For each of 18 point defects in crystals that contain iridium, the table gives the defect formation energy, maximum shift of a host atom and density of states near the Fermi level, computed with r2SCAN using the unnamed code.

```
crystal,crystal structure,defect,defect formation energy (eV),max. shift of a host atom (Å),DOS within 0.4 eV of the Fermi level (states/eV per atom)
Hf4Ti3IrSi8,Pm,"Hf-on-Ti antisite (site 1 of 3), cell of 32 atoms",-0.1,0.1,0.40
TaCo4Ir,F-43m,"Ir vacancy, cell of 23 atoms",3.4,0.0,0.94
Al4CoCu2Ir,Cmm2,"Al vacancy (site 3 of 3), cell of 31 atoms",2.9,0.1,0.26
LaIrSi3,I4mm,"Ir vacancy, cell of 24 atoms",4.0,0.3,0.32
VIr3,Cu3Au type,"Ir-on-V antisite, cell of 32 atoms",3.3,0.0,0.67
CuIr,R-3m,"B interstitial, cell of 33 atoms",0.0,0.4,0.84
Al4CuIr,I422,"Cu vacancy, cell of 23 atoms",1.1,0.0,0.38
IrWO4,I4_1md,"W vacancy, cell of 23 atoms",3.4,0.4,0.34
AlIr,P3m1,"Ir vacancy (site 1 of 4), −3% biaxial strain in the (0001) plane, cell of 31 atoms",1.3,0.1,0.47
Ti5Ir6Mo,Pm,"Ir vacancy (site 4 of 6), cell of 23 atoms",2.3,0.2,0.61
Al6Cu5Ir,Pmmm,"Cu vacancy (next to 8 Al and 6 Cu), cell of 23 atoms",0.4,0.1,0.24
IrWO5,Amm2,"Ir-on-W antisite, cell of 28 atoms",5.5,0.5,0.28
TiAlIr2,P4/mmm,"Ir vacancy, cell of 31 atoms",2.1,0.1,0.36
Ti2Al2Cu2PtIr,P-4m2,"Cu vacancy (site 1 of 2), cell of 31 atoms",0.2,0.1,0.55
Al4CoIr2,R-3m,"Ir-on-Al antisite (13-fold site), cell of 28 atoms",2.5,0.1,0.54
TiIrO4,Cmmm,"O vacancy (next to 1 Ir and 2 Ti), cell of 23 atoms",3.8,0.5,0.41
IrO2,I4_1/amd,"Ir interstitial, cell of 31 atoms",5.6,1.0,0.42
TaAl4Ir5,P4/mmm,"Al-on-Ir antisite (8-fold site), cell of 40 atoms",2.5,0.0,0.22
```

Knowing the density of states near the Fermi level of a crystal in this table tells one little about its defect formation energy. For density of states near the Fermi level, the Ir vacancy in TaCo4Ir sits at the upper end of the table with 0.94 states/eV per atom and the Al-on-Ir antisite in TaAl4Ir5 at the lower end with 0.22 states/eV per atom. The Cu vacancy in Ti2Al2Cu2PtIr (0.55 states/eV per atom) and the Ir-on-Al antisite in Al4CoIr2 (0.54 states/eV per atom) are a near match in density of states near the Fermi level. In defect formation energy, however, they stand well apart, at 0.2 eV and 2.5 eV. Energies are quoted for neutral defects, with the pure elements serving as the source and sink of atoms.